Below are 12 crystals of space group Pm-3m that contain nitrogen with their lattice parameter a and bulk modulus, all computed with PBEsol using the unnamed plane-wave code.

```
crystal   a (Å)  bulk modulus (GPa)
Y3CdN    4.7688                  88
Zr3WN4   4.4838                 295
Cd4N     4.5771                  74
GaCd3N   4.5452                  74
Sc3TiN4  4.3912                 234
Hf3InN4  4.5593                 238
ScIn3N4  4.6102                 185
Y3MgN    4.8229                  77
HfV3N4   4.2122                 313
ZrW3N4   4.3615                 354
Sc3ZrN4  4.4843                 232
Sc3HfN4  4.4671                 236
```

Along Sc3TiN4 234 GPa, Sc3ZrN4 232 GPa, Sc3HfN4 236 GPa the bulk modulus changes direction at least once going down the group. A larger lattice parameter a generally goes with a lower bulk modulus here, though not in every case.

The tendency fails for ScIn3N4 compared with GaCd3N. Its lattice parameter a is larger (4.6102 Å against 4.5452 Å), but its bulk modulus is higher (185 GPa against 74 GPa). A further exception is Y3CdN compared with Cd4N. The lattice parameter a of Y3CdN (4.7688 Å) is larger than that of Cd4N (4.5771 Å), but its bulk modulus (88 GPa) is higher than that of Cd4N (74 GPa). With almost equal lattice parameters a, 4.5452 Å for GaCd3N and 4.5593 Å for Hf3InN4, the two crystals still differ clearly in bulk modulus: 74 GPa against 238 GPa. If the table is split, the 3 crystals that contain cadmium come to a mean bulk modulus of 79 GPa, the rest to 240 GPa.